This table covers 9 crystals of space group R-3 that contain oxygen. Their mean nearest-neighbour distance and density were calculated with SevenNet-0 using SevenNet. Only the formula is needed for the mean atomic mass, which is therefore not a result of the calculations.

```
crystal	mean nearest-neighbour distance (Å)	density (g/cm³)	mean atomic mass (u)
Li2TaPO6	1.802	5.9	32.18
CaMgC2O6	1.490	2.8	18.44
Ba2LaRuO6	2.195	6.3	61.06
La3YO6	2.328	5.6	60.16
La2PtSnO6	2.166	8.2	68.76
CaZnC2O6	1.492	3.3	22.55
MnCoO3	1.944	5.4	32.37
Ti3SiO8	1.855	4.6	24.97
La2AlRuO6	2.037	6.9	50.19
```

In this set the mean nearest-neighbour distance is largest for La3YO6 (2.328 Å) and smallest for CaMgC2O6 (1.490 Å). The mean atomic mass and the mean nearest-neighbour distance mostly rise together in this table. La2PtSnO6 runs against this tendency: its mean atomic mass of 68.76 u is higher than that of La3YO6 (60.16 u), yet its mean nearest-neighbour distance, 2.166 Å, is smaller than the 2.328 Å of La3YO6.